### Bismuth-doped crystals: substitution energy, change in volume per atom and distance to the site's neighbours

Each row of the table is one of 9 bismuth-doped crystals, and the columns give the substitution energy, change in volume per atom and distance to the site's neighbours. These numbers were not measured but calculated, with PET-OMat-S in UPET 0.3.1.

| crystal | crystal structure | defect | substitution energy (eV) | change in volume (%) | mean distance to neighbours (Å) |
|---|---|---|---|---|---|
| RuTe2 | Pa-3 | Bi-doped, cell of 24 atoms | 2.244 | 6.8 | 3.032 |
| TiSi | Cmmm | Bi-doped, cell of 32 atoms | 2.144 | 4.7 | 2.948 |
| La3Si2 | P4/mbm | Bi-doped, cell of 30 atoms | -0.125 | 1.9 | 2.898 |
| In2Pt | antifluorite | Bi-doped, cell of 24 atoms | 0.591 | 1.4 | 2.859 |
| Si2Ge | P3m1 | Bi-doped, cell of 36 atoms | 1.587 | 2.1 | 2.670 |
| NbN | NiAs type | Bi-doped, cell of 36 atoms | 5.795 | 2.3 | 2.415 |
| Si5C3 | Pm | Bi-doped, cell of 32 atoms | 4.064 | 2.5 | 2.261 |
| Ag2O3 | Fdd2 | Bi-doped, cell of 30 atoms | -2.874 | 2.2 | 2.225 |
| Ge3N4 | P6_3/m | Bi-doped, cell of 28 atoms | 4.419 | 4.1 | 2.154 |

In this table, the distance to the site's neighbours and the substitution energy do not seem to be related in any clear way. Of all the crystals in the table, Bi-doped RuTe2 has the largest distance to the site's neighbours, at 3.032 Å, and Bi-doped Ge3N4 has the smallest distance to the site's neighbours, at 2.154 Å. The defect energies below assume that atoms are exchanged with the pure elements. The defects themselves are neutral.